### Computed densities of states near the Fermi level for crystals of three elements

Using LDA in GPAW 26.7.0, we calculated the densities of states near the Fermi level of 10 crystals of three elements, and the results are collected in the table below. Before any of these values were calculated, the structures were relaxed using PBEsol. The mean atomic mass is given by the formula of each crystal, not by the calculations.

```
crystal             DOS within 0.2 eV of the Fermi level (states/eV per atom)  mean atomic mass (u)
NiAgRu6 (P-6m2)                                                         1.529                    97
LiPbAs (P4_2/mmc)                                                       0.227                    96
CoCuSn2 (P-3m1)                                                         0.661                    90
ZrPtSi2 (Pmn2_1)                                                        0.268                    86
Zr2InNi2 (P4/mbm)                                                       0.619                    83
Al5RuW2 (P4/mmm)                                                        0.565                    75
TiNi2Sb (P6_3/mmc)                                                      0.733                    72
Al3SbAs4 (P-43m)                                                        0.251                    63
Cr2GaAs (P2_1)                                                          1.092                    62
Fe2Co3Cu3 (P-4m2)                                                       0.726                    60
```

NiAgRu6 has the highest density of states near the Fermi level in the table, 1.529 states/eV per atom, and LiPbAs the lowest density of states near the Fermi level, 0.227 states/eV per atom. Plotting the density of states near the Fermi level against the mean atomic mass for these crystals would give a scatter with no clear trend.

A similar mean atomic mass need not mean a similar density of states near the Fermi level. NiAgRu6 and LiPbAs are all but level on mean atomic mass, at 97 u and 96 u, but their density of states near the Fermi level comes to 1.529 states/eV per atom and 0.227 states/eV per atom respectively. Among the 3 crystals that contain nickel, the mean density of states near the Fermi level comes to 0.960 states/eV per atom, whereas the other crystals average 0.541 states/eV per atom.